The minimum direct gap and density shown for the following 11 crystals that contain selenium were obtained by calculation, with PBE+D3(BJ) as the method and VASP as the code.

| crystal | minimum direct gap (eV) | density (g/cm³) |
|---|---|---|
| Mo2TeSeS2 (Cm) | 1.24 | 6.627 |
| MgZn3Se2S2 (P3m1) | 1.77 | 4.222 |
| W4SeS7 (P3m1) | 1.40 | 8.121 |
| LuAgTeSe (R3m) | 1.76 | 8.200 |
| Al2Tl2Se3S (P3m1) | 0.63 | 5.796 |
| HfSe2 (P2_1/c) | 0.83 | 8.371 |
| Mo2SeS3 (Imm2) | 1.23 | 5.678 |
| W2SeS3 (R3m) | 1.46 | 8.375 |
| Sb3AsTe3Se3 (R3m) | 0.18 | 6.373 |
| WSe3 (P4/ncc) | 0.40 | 6.261 |
| AuSbP2Se6 (C2) | 0.93 | 5.732 |

At 8.375 g/cm³, the density of W2SeS3 is the highest in the set. At the other end is MgZn3Se2S2, with 4.222 g/cm³. There is no clear connection between the minimum direct gap and the density of these crystals. The mean density is 7.586 g/cm³ among the 3 crystals that contain tungsten and 6.375 g/cm³ among those that do not.